## Calculated effective electron mass and band gap for crystals of three elements

Calculated with revPBE in FLEUR MaX-R8.1, the effective electron mass and band gap of 6 crystals of three elements are listed here. The structures used here had been relaxed with PBEsol. Calculated band gaps at the revPBE level are usually smaller than measurements.

| crystal | structure | electron mass (mₑ) | band gap (eV) |
|---|---|---|---|
| InAlN2 | R-3m | 0.187 | 1.965 |
| TiSiC2 | P3m1 | 0.262 | 1.084 |
| CaZn2N2 | P-3m1 | 0.135 | 0.872 |
| CeHfO4 | P4/mmm | 3.538 | 1.981 |
| Rb4ICl3 | Pm-3m | 0.418 | 4.765 |
| AlBN2 | R-3m | 0.438 | 2.705 |

Crystals with a larger band gap mostly have a larger effective electron mass as well. The tendency fails for Rb4ICl3 and CeHfO4: band gap 4.765 eV against 1.981 eV, effective electron mass 0.418 mₑ against 3.538 mₑ. The crystal with the larger band gap, Rb4ICl3, has the smaller effective electron mass. For InAlN2 and CeHfO4 the band gaps are nearly equal, 1.965 eV and 1.981 eV, while the effective electron masses differ clearly, 0.187 mₑ and 3.538 mₑ.